### A computational survey of mean nearest-neighbour distance and density of states near the Fermi level in crystals that contain molybdenum

Calculated values of the mean nearest-neighbour distance and density of states near the Fermi level are presented for 7 crystals that contain molybdenum. The calculations were carried out with VASP 6.6.1 at the PBEsol level.

```
crystal,structure,mean nearest-neighbour distance (Å),DOS within 0.2 eV of the Fermi level (states/eV per atom)
LiMoO2,R-3m,2.065,0.248
TiMoCN,P4/mmm,2.129,0.504
Hf2MoN3,P-3m1,2.201,0.438
TiMo2Si6,C222,2.514,0.389
Sr2FeMoSe6,Fm-3m,2.638,0.901
TiAlWMo,F-43m,2.708,1.032
RuMo,WC type,2.710,0.896
```

In broad terms, the mean nearest-neighbour distance tends to be larger where the density of states near the Fermi level is higher. Comparing TiMoCN with TiMo2Si6 illustrates a departure from the trend. With a density of states near the Fermi level of 0.504 states/eV per atom against 0.389 states/eV per atom, TiMoCN might be expected to follow the pattern, yet its mean nearest-neighbour distance of 2.129 Å is smaller than the 2.514 Å found for TiMo2Si6. Across the table, the mean nearest-neighbour distance spans from 2.065 Å in LiMoO2 up to 2.710 Å in RuMo. Whether all of these crystals can actually be prepared is not addressed by calculations of this type, and several exist only in theory.